For each of 16 crystals of four elements, the table gives the minimum direct gap and volume per atom as calculated with r2SCAN+rVV10 in the unnamed code.

| crystal | minimum direct gap (eV) | volume per atom (Å³) |
|---|---|---|
| Sr2HfSnO6 (Fm-3m) | 4.906 | 13.55 |
| Sr2GeSnF8 (P4mm) | 4.085 | 14.73 |
| HfAl2PbO6 (R32) | 3.606 | 10.34 |
| Mg4HfTiO8 (C2/m) | 3.430 | 11.13 |
| Mg2ZrTiO6 (I4/m) | 3.257 | 11.33 |
| HfSiSn2O8 (Cmmm) | 3.029 | 10.96 |
| ZrSnPb2O6 (Fm-3m) | 2.998 | 13.82 |
| Sr2ZrTiO6 (Fm-3m) | 2.926 | 12.94 |
| Ba2HfTiO6 (Fm-3m) | 2.919 | 13.49 |
| SrCaTi2O6 (Pmm2) | 2.674 | 11.68 |
| KTi2BiO6 (I-42m) | 2.527 | 11.66 |
| Mg2PbSe2S (P-3m1) | 2.156 | 22.12 |
| WMoSeS3 (Pm) | 1.628 | 18.73 |
| GaIn3Se3S (P3m1) | 0.903 | 27.42 |
| Cd2Hg2SeS3 (R3m) | 0.283 | 26.12 |
| Pb4Te2SeS (P4/mmm) | 0.197 | 31.12 |

The largest volume per atom in the table belongs to Pb4Te2SeS, at 31.12 Å³, and the smallest to HfAl2PbO6, at 10.34 Å³. On the whole, a larger volume per atom goes with a smaller minimum direct gap. The tendency does not hold for Sr2GeSnF8 and KTi2BiO6. Here the crystal with the larger volume per atom, Sr2GeSnF8 (14.73 Å³ against 11.66 Å³), has the larger minimum direct gap (4.085 eV against 2.527 eV). With volumes per atom of 13.55 Å³ and 13.49 Å³, Sr2HfSnO6 and Ba2HfTiO6 are hardly distinguishable by volume per atom, yet the minimum direct gap is 4.906 eV for the one and 2.919 eV for the other. The 5 crystals that contain selenium have a mean volume per atom of 25.10 Å³, against 12.33 Å³ for the rest.